Below are 15 point defects in crystals that contain silicon. The defect formation energy and outward shift of the neighbours shown for them are PET-MAD-S 1.6 results from UPET 0.3.1.

```
crystal,crystal structure,defect,defect formation energy (eV),mean outward shift of neighbours (Å)
Si2Sn,Imm2,"Sn vacancy, cell of 29 atoms",3.5,-0.4
Si7Sn,Pm,"Sn vacancy, −1% biaxial strain in the (001) plane, cell of 31 atoms",2.6,-0.4
SiGe7,P3m1,"Ge vacancy (site 6 of 7), cell of 31 atoms",2.5,-0.3
Si3Ge,C2/m,"Si vacancy (next to 2 Ge and 2 Si), cell of 31 atoms",3.6,-0.3
YNbSi4,Amm2,"Nb vacancy, cell of 29 atoms",2.8,-0.1
Co3IrSi3Ge,R3,"Ir vacancy, cell of 31 atoms",1.4,-0.1
HfTi2NbSi8,Pm,"Ti vacancy (site 1 of 2), cell of 23 atoms",3.1,-0.1
PdPtIr2Si4,Pm,"Pt vacancy, cell of 31 atoms",2.4,-0.1
Ti4Si3Ge,Fmmm,"Ge vacancy, cell of 31 atoms",1.5,0.0
Si4Ge5Sn,Cm,"Si-on-Ge antisite (site 4 of 5), cell of 30 atoms",0.0,0.0
WMoSi4,P2,"W-on-Mo antisite (site 2 of 3), cell of 36 atoms",0.6,0.0
ZrTiSi2,Pmc2_1,"Zr-on-Ti antisite, cell of 32 atoms",-0.4,0.0
SiGe3,R3m,"Ge-on-Si antisite, cell of 28 atoms",0.0,0.0
Pd6Si2Ge,P-62m,"Si vacancy, cell of 26 atoms",1.4,0.0
Si2GeC,R3m,"Si vacancy (4-fold site), cell of 27 atoms",-0.8,0.2
```

Put the outward shift of the neighbours next to the defect formation energy. Where the outward shift of the neighbours is larger, the defect formation energy is mostly lower. Not every pair follows this. For the Ti vacancy in HfTi2NbSi8, the outward shift of the neighbours is -0.1 Å, above the -0.3 Å of the Ge vacancy in SiGe7. But the defect formation energy of the Ti vacancy in HfTi2NbSi8 is 3.1 eV, which is higher than the 2.5 eV of the Ge vacancy in SiGe7.

The same thing happens with the Si vacancy in Si3Ge and the Sn vacancy in Si7Sn. The Si vacancy in Si3Ge has an outward shift of the neighbours of -0.3 Å, and the Sn vacancy in Si7Sn has -0.4 Å. That gives the Si vacancy in Si3Ge the larger outward shift of the neighbours. But in defect formation energy it is 3.6 eV against 2.6 eV, so the Si vacancy in Si3Ge's defect formation energy is higher. The Si vacancy in Si3Ge has the highest defect formation energy here, 3.6 eV. The Si vacancy in Si2GeC has the lowest, -0.8 eV.